The mean nearest-neighbour distance, minimum optical phonon frequency and maximum zone-centre phonon frequency without LO shift in the following table are calculated values. They were obtained with PET-OMat-S in UPET 0.3.1 for 13 crystals that contain ruthenium.

```
crystal     structure  mean nearest-neighbour distance (Å)  min. optical phonon at Γ (cm⁻¹)  max. phonon at Γ, no LO shift (cm⁻¹)
CuRuTeSe          R3m                                 2.61                               61                                   173
RuRe3          P2_1/m                                 2.70                               81                                   186
Ni3IrRu4         Fmm2                                 2.59                              103                                   257
RuGe            P2_13                                 2.46                              107                                   287
AlNiRu2         F-43m                                 2.58                              130                                   290
Sc4AlInRu2       Pmmm                                 2.84                               77                                   320
CoIrRuSi6        I4mm                                 2.39                               97                                   343
TiVMnRu          P4mm                                 2.55                              152                                   360
Al5CoNi2Ru       Pmm2                                 2.41                             -106                                   396
Ni2PdRuSi8     P4/mmm                                 2.38                              111                                   400
NaRu3Si2       P6/mmm                                 2.56                             -111                                   425
Zr2RuC       P6_3/mmc                                 2.44                               42                                   511
TiRuPb2O6      P4/mmm                                 2.14                             -102                                   635
```

With 2.84 Å, the mean nearest-neighbour distance of Sc4AlInRu2 is the largest in this table. The mean nearest-neighbour distance of TiRuPb2O6, 2.14 Å, is the smallest. If you compare the maximum zone-centre phonon frequency without LO shift and the mean nearest-neighbour distance column, you will see that a higher maximum zone-centre phonon frequency without LO shift mostly goes with a smaller mean nearest-neighbour distance. NaRu3Si2 and CoIrRuSi6 go against this tendency. The maximum zone-centre phonon frequency without LO shift is 425 cm⁻¹ for NaRu3Si2 and 343 cm⁻¹ for CoIrRuSi6, so it is higher for NaRu3Si2, but the mean nearest-neighbour distance of NaRu3Si2 is larger: 2.56 Å compared with 2.39 Å. In the phonon table, a negative frequency stands for an imaginary one. An imaginary frequency means that the structure is not stable in this form. Whether all of these crystals can be made is not something these calculations can show. Some exist only as computed structures.